Table of band gaps: crystals that contain potassium

For 11 crystals that contain potassium, the band gaps were calculated with SCAN, using GPAW. The values are collected below. These values rest on structures relaxed earlier with PBE. Unlike the other columns, the mean atomic mass comes from the formula, not from the calculations.

```
crystal,mean atomic mass (u),band gap (eV)
KAsF6 (R-3),28.50,5.97
K3BrCl2 (Immm),44.68,5.19
K2TaSbO6 (Fm-3m),47.69,2.80
KAs4IO6 (P6/mmm),46.81,2.77
K3ScI6 (Fm-3m),92.37,2.73
K2PtCl4 (P4/mmm),59.30,2.11
KAg2PS4 (I-42m),51.76,1.61
KBiS2 (R-3m),78.05,1.58
KTaAg2S4 (I-42m),70.50,1.49
KNbAg2S4 (I-42m),59.50,1.12
KBa6Sc (P-6m2),113.50,0.00
```

The band gap is largest for KAsF6 (5.97 eV) and smallest for KBa6Sc (0.00 eV). On the whole, the band gap falls as the mean atomic mass rises: where the mean atomic mass is higher, the band gap tends to be smaller. One case against the tendency: K3ScI6 has a mean atomic mass of 92.37 u and KNbAg2S4 one of 59.50 u, but the band gap of K3ScI6 (2.73 eV) is larger than that of KNbAg2S4 (1.12 eV). Taking only the 4 crystals that contain sulfur, the mean band gap comes to 1.45 eV, against 3.08 eV for the remaining ones.